The table lists the mean nearest-neighbour distance and surface energy of 11 films with (110) faces, calculated with PET-MAD-S 1.6 in UPET.

```
crystal       crystal structure    film  mean nearest-neighbour distance (Å)  surface energy (J/m²)
K(110)                      bcc  14.9 Å                                4.598                  0.114
LaZn(110)             CsCl type   8.0 Å                                3.182                  0.841
LaMgHg2(110)            Heusler  10.5 Å                                3.143                  0.759
NaBr(110)             rock salt   4.3 Å                                2.795                  0.288
Ti2AlGa(110)               Pmmm   6.9 Å                                2.783                  1.840
InAs(110)           zinc blende  10.9 Å                                2.626                  0.574
CdSe(110)           zinc blende   8.6 Å                                2.600                  0.358
Ga2Pt(110)         antifluorite   8.4 Å                                2.526                  1.076
HfTiSi4(110)               F222   8.4 Å                                2.513                  2.293
TiPtSi(110)        half-Heusler   8.3 Å                                2.474                  2.226
AlRe2B2(110)               Cmmm   5.8 Å                                2.067                  2.942
```

The surface energy ranges from 0.114 J/m² for K(110) to 2.942 J/m² for AlRe2B2(110). As a tendency, the mean nearest-neighbour distance and the surface energy move in opposite directions. LaZn(110) and CdSe(110) are one exception to this tendency: LaZn(110) has the larger mean nearest-neighbour distance (3.182 Å against 2.600 Å), yet its surface energy is higher (0.841 J/m² against 0.358 J/m²). NaBr(110) and Ti2AlGa(110) have nearly the same mean nearest-neighbour distance (2.795 Å and 2.783 Å) but clearly different surface energies (0.288 J/m² and 1.840 J/m²).